This table records the minimum optical phonon frequency, static permittivity and maximum zone-centre phonon frequency without LO shift obtained for 8 crystals of four elements. All values were calculated with r2SCAN+D3(BJ)-ATM in the unnamed code.

```json
[
  {"crystal": "TaCuAg2Te4 (P-42m)", "min. optical phonon at Γ (cm⁻¹)": 38.73, "static relative permittivity": 7.76, "max. phonon at Γ, no LO shift (cm⁻¹)": 209.8},
  {"crystal": "Sr2NbInO6 (Fm-3m)", "min. optical phonon at Γ (cm⁻¹)": -170.95, "static relative permittivity": 103.77, "max. phonon at Γ, no LO shift (cm⁻¹)": 866.3},
  {"crystal": "BaSrTi2O6 (R3m)", "min. optical phonon at Γ (cm⁻¹)": 102.83, "static relative permittivity": 87.16, "max. phonon at Γ, no LO shift (cm⁻¹)": 810.6},
  {"crystal": "Sr2TaAlO6 (Fm-3m)", "min. optical phonon at Γ (cm⁻¹)": 44.48, "static relative permittivity": 22.57, "max. phonon at Γ, no LO shift (cm⁻¹)": 875.5},
  {"crystal": "KLaZnH6 (P3m1)", "min. optical phonon at Γ (cm⁻¹)": 112.38, "static relative permittivity": 31.11, "max. phonon at Γ, no LO shift (cm⁻¹)": 1353.5},
  {"crystal": "Ba2TaAlO6 (Fm-3m)", "min. optical phonon at Γ (cm⁻¹)": 142.06, "static relative permittivity": 23.32, "max. phonon at Γ, no LO shift (cm⁻¹)": 788.7},
  {"crystal": "K2Al2Sb2O7 (P-3m1)", "min. optical phonon at Γ (cm⁻¹)": 49.00, "static relative permittivity": 7.04, "max. phonon at Γ, no LO shift (cm⁻¹)": 1012.1},
  {"crystal": "AlCdNO (Pmc2_1)", "min. optical phonon at Γ (cm⁻¹)": 70.53, "static relative permittivity": 9.62, "max. phonon at Γ, no LO shift (cm⁻¹)": 749.8}
]
```

The static permittivity showed no clear dependence on maximum zone-centre phonon frequency without LO shift across the table. At 103.77, Sr2NbInO6 showed the highest static permittivity of the table. K2Al2Sb2O7 showed the lowest static permittivity, at 7.04. The mean static permittivity was 71.17 for the 3 crystals that contain strontium, and 15.77 for the rest. Although Sr2NbInO6 and Sr2TaAlO6 were nearly matched in maximum zone-centre phonon frequency without LO shift (866.3 cm⁻¹ against 875.5 cm⁻¹), the static permittivity came out at 103.77 for Sr2NbInO6 and 22.57 for Sr2TaAlO6. Negative entries among the phonon frequencies in the table represented imaginary frequencies. They were interpreted to mean that the crystal was not stable in the structure used for the calculation. It was not shown by calculations of this kind that all of these crystals can be made, and some exist only on paper.